## Table: entropy at 298 K, transverse speed of sound, volume per atom and Young's modulus for crystals of space group R-3

The table lists entropy at 298 K, transverse speed of sound, volume per atom and Young's modulus for 13 crystals of space group R-3, calculated with PET-OMAD-S in UPET 0.3.1.

| crystal | entropy at 298 K (J/(K·mol of atoms)) | transverse speed of sound (km/s) | volume per atom (Å³) | Young's modulus (GPa) |
|---|---|---|---|---|
| Pd2PtTe6 | 41.63 | 1.84 | 23.9 | 81 |
| PdPt3As8 | 30.80 | 2.68 | 17.9 | 183 |
| MgSiS3 | 22.36 | 3.97 | 17.6 | 113 |
| CdSnF6 | 28.66 | 1.79 | 15.6 | 33 |
| KSbO3 | 21.97 | 2.68 | 15.5 | 83 |
| CdPdF6 | 26.41 | 1.79 | 13.7 | 41 |
| GaInF6 | 24.65 | 2.48 | 13.4 | 61 |
| NaNbO3 | 20.62 | 3.01 | 12.9 | 99 |
| CaCdC2O6 | 18.95 | 2.92 | 11.8 | 87 |
| CdTiO3 | 20.98 | 2.89 | 11.7 | 134 |
| LiNbO3 | 18.96 | 2.88 | 11.0 | 96 |
| CaSnB2O6 | 15.48 | 3.79 | 11.0 | 155 |
| NaLiN2O6 | 20.07 | 2.77 | 10.9 | 46 |

Of all entries, PdPt3As8 has the highest Young's modulus, 183 GPa, and CdSnF6 the lowest, 33 GPa. A higher Young's modulus mostly goes with a higher transverse speed of sound.

Compare PdPt3As8 with CaCdC2O6: the Young's modulus of PdPt3As8 is higher at 183 GPa (against 87 GPa), but its transverse speed of sound of 2.68 km/s is lower than the 2.92 km/s of CaCdC2O6. Splitting the table gives a mean Young's modulus of 45 GPa for the 3 crystals that contain fluorine and 108 GPa for the rest.